For 12 silicon vacancies in crystals that contain silicon, the table gives the outward shift of the neighbours and maximum shift of a host atom that Quantum ESPRESSO yields at the PBEsol level.

```
crystal   crystal structure                                       defect  mean outward shift of neighbours (Å)  max. shift of a host atom (Å)
Si3Ge5                  R3m   Si vacancy (site 5 of 6), cell of 47 atoms                                 -0.46                          1.150
Si2GeSn               P-4m2                 Si vacancy, cell of 31 atoms                                 -0.27                          0.458
Si                  diamond                 Si vacancy, cell of 53 atoms                                 -0.17                          0.174
CoSi                  P2_13                 Si vacancy, cell of 31 atoms                                 -0.02                          0.084
Ta5Si3               I4/mcm  Si vacancy (10-fold site), cell of 31 atoms                                 -0.02                          0.062
Ba3SrSi8                R32   Si vacancy (site 1 of 2), cell of 23 atoms                                  0.03                          0.460
CoNi3Si8              Pm-3m                 Si vacancy, cell of 23 atoms                                  0.04                          0.084
Si3Ge3N8                P-6                 Si vacancy, cell of 27 atoms                                  0.10                          0.204
Si3GeO8                C2/m   Si vacancy (site 1 of 2), cell of 35 atoms                                  0.11                          0.142
SrSi2                  R-3m                 Si vacancy, cell of 35 atoms                                  0.15                          0.170
NbSi2C3                P3m1   Si vacancy (site 1 of 2), cell of 23 atoms                                  0.23                          0.251
WMoSi2C4               P3m1   Si vacancy (site 2 of 2), cell of 31 atoms                                  0.23                          0.265
```

Sorting by the maximum shift of a host atom leaves the outward shift of the neighbours without any clear pattern. The maximum shift of a host atom barely separates the Si vacancy in Si2GeSn (0.458 Å) from the Si vacancy in Ba3SrSi8 (0.460 Å), yet their outward shift of the neighbours differs clearly, at -0.27 Å and 0.03 Å.